Below are 12 crystals of space group P6/mmm. We calculated their formation energy, density and volume per atom with AM05, using VASP.

```
crystal   formation energy (eV/atom)  density (g/cm³)  volume per atom (Å³)
AlP2                          0.2788            3.331                 14.78
In2Ni3Ag                      0.0387            8.674                 16.39
In2Ni3Au                     −0.0384           10.224                 16.31
AlB2                         −0.0716            3.189                  8.44
YCo5                         −0.0733            8.122                 13.07
ThAg2                        −0.1779           11.271                 21.99
In2Ni3Sb                     −0.2020            8.734                 16.71
ThLaAg4                      −0.2030            9.806                 22.65
In2Ni3Sn                     −0.2538            8.700                 16.68
LaAg2                        −0.2593            8.370                 23.45
YZn5                         −0.3092            7.069                 16.28
YNi5                         −0.3094            8.143                 13.00
```

LaAg2 has the largest volume per atom in the table, with 23.45 Å³. AlB2 has the smallest volume per atom, with 8.44 Å³. Crystals with a larger volume per atom tend to have a higher density as well. Compare LaAg2 (volume per atom 23.45 Å³, density 8.370 g/cm³) with In2Ni3Au (volume per atom 16.31 Å³, density 10.224 g/cm³). LaAg2 has the larger volume per atom, yet the lower density. The density follows from two numbers: the mean atomic mass and the volume per atom. Divide the first by the second. With u and Å³, a factor of 1.6605 gives g/cm³.